For 8 films with (10-10) faces, I calculated work function and surface energy with PBEsol in the unnamed code, and the table collects them.

| crystal | crystal structure | film | work function (eV) | surface energy (J/m²) |
|---|---|---|---|---|
| IrRu(10-10) | P-3m1 | 9.4 Å | 5.28 | 3.23 |
| Ru2B3(10-10) | P6_3/mmc | 5.0 Å | 5.17 | 2.88 |
| Co(10-10) | hcp | 8.5 Å | 4.87 | 2.71 |
| Ti2Ga(10-10) | P6_3/mmc | 3.9 Å | 4.01 | 2.32 |
| Pd2Si(10-10) | P-62m | 5.6 Å | 4.79 | 1.76 |
| Pd(10-10) | hcp | 9.4 Å | 5.28 | 1.67 |
| GdMgGa(10-10) | P-62m | 6.3 Å | 3.07 | 1.32 |
| CoS(10-10) | NiAs type | 11.4 Å | 5.24 | 0.66 |

In this table, surface energy and work function don't appear to be related in any clear way.